For 8 crystals of space group Cmcm, the band gaps were calculated with HSE06@PBE using GPAW, and the results are given below. The crystal structures were relaxed beforehand with a different method, PBEsol. The mean atomic mass is not a calculated result but follows from the formula.

| crystal | band gap (eV) | mean atomic mass (u) |
|---|---|---|
| Sn2IF3 | 2.95 | 70.22 |
| KAg2I3 | 3.09 | 105.92 |
| LiH2IO | 4.80 | 30.37 |
| LiH2BrO | 5.81 | 20.97 |
| MgHf2O5 | 6.54 | 57.66 |
| NaH2ClO | 6.60 | 15.29 |
| CsSrCl3 | 6.80 | 65.38 |
| LiH2ClO | 7.08 | 12.08 |

The band gap ranges from 2.95 eV for Sn2IF3 to 7.08 eV for LiH2ClO. Where the mean atomic mass is higher, the band gap is usually smaller. The tendency does not hold for CsSrCl3 and LiH2BrO. With 65.38 u against 20.97 u, CsSrCl3 leads in mean atomic mass, while its band gap of 6.80 eV is larger than the 5.81 eV of LiH2BrO.